### Distance to the site's neighbours and substitution energy of antimony-doped crystals

The table lists distance to the site's neighbours and substitution energy for 9 antimony-doped crystals, all calculated with PET-OMAD-S in UPET.

```
crystal,crystal structure,defect,mean distance to neighbours (Å),substitution energy (eV)
GaIn2As3,P3m1,"Sb-doped, cell of 36 atoms",2.75,0.5
Ga2AsP,R3m,"Sb-doped, cell of 28 atoms",2.57,0.7
RuO2,P4_2/mnm,"Sb-doped, cell of 24 atoms",2.01,-0.3
Si5Ge,P-3m1,"Sb-doped, cell of 36 atoms",2.56,0.9
MoSi2,I4/mmm,"Sb-doped, cell of 27 atoms",2.69,2.2
NiPdSi,P-62m,"Sb-doped, cell of 27 atoms",2.50,2.1
CuAg5Sn2,Pm,"Sb-doped, cell of 32 atoms",2.95,0.3
Si7Ge,Pmm2,"Sb-doped, cell of 32 atoms",2.57,0.8
AlGa2As3,C222,"Sb-doped, cell of 24 atoms",2.59,0.7
```

Across the table, the substitution energy and the distance to the site's neighbours vary without a clear connection. The distance to the site's neighbours is largest for Sb-doped CuAg5Sn2 (2.95 Å) and smallest for Sb-doped RuO2 (2.01 Å).

For these energies, the defects are neutral and the pure elements serve as the source and sink of atoms.